Below, 19 films with (100) faces are listed together with their ionisation energy and minimum direct gap, which were obtained from PBE calculations in CP2K 2026.2. Prior to these calculations, all structures were relaxed with PBEsol.

```
crystal,crystal structure,film,ionisation energy (eV),minimum direct gap (eV)
Rb2CdCl4(100),I4/mmm,5.2 Å,6.450,4.0
HfO2(100),P4_2/nmc,10.7 Å,5.746,3.9
SrHfO3(100),I4/mcm,8.6 Å,6.001,3.7
ZrTiO4(100),–,"10 Å, O at the surface",6.491,2.7
TiO2(100),P2_1/c,9.4 Å,7.598,2.4
SiGe2Sn(100),Pmn2_1,"4.1 Å, H-capped",4.944,2.0
ScInN2(100),C2/m,6.9 Å,4.087,1.9
WO3(100),P4/ncc,7.9 Å,8.615,1.7
Zn2CdTe3(100),I-4m2,6.6 Å,5.113,1.7
HfGeO4(100),Cmmm,6.5 Å,8.167,1.6
Si3Ge2C(100),Imm2,3.6 Å,4.984,1.3
SiGe4Sn(100),Imm2,"6.1 Å, H-capped",4.589,1.2
Ca4SbAsO(100),I4mm,4.6 Å,2.708,1.2
AlIn2SbP2(100),Imm2,10.5 Å,4.905,1.0
Al2In2S5O(100),C2,13.6 Å,5.764,1.0
AlGaInSb3(100),Imm2,4.4 Å,4.886,0.9
Sc5InN6(100),C2/m,9.5 Å,3.520,0.8
Sc5AlN6(100),C2/m,6.6 Å,3.268,0.4
Y2Sc3N5(100),–,"10 Å, Y at the surface",3.088,0.4
```

Of all entries, WO3(100) has the highest ionisation energy, at 8.615 eV, while Ca4SbAsO(100) has the lowest, at 2.708 eV. Crystals with a larger minimum direct gap tend to have a higher ionisation energy as well. This tendency is not followed by ScInN2(100) and Al2In2S5O(100). Although ScInN2(100) has the larger minimum direct gap (1.9 eV, compared with 1.0 eV for Al2In2S5O(100)), its ionisation energy of 4.087 eV is lower than the 5.764 eV of Al2In2S5O(100). Averaged over the 4 crystals that contain nitrogen, the ionisation energy is 3.491 eV, while the remaining crystals average 5.797 eV.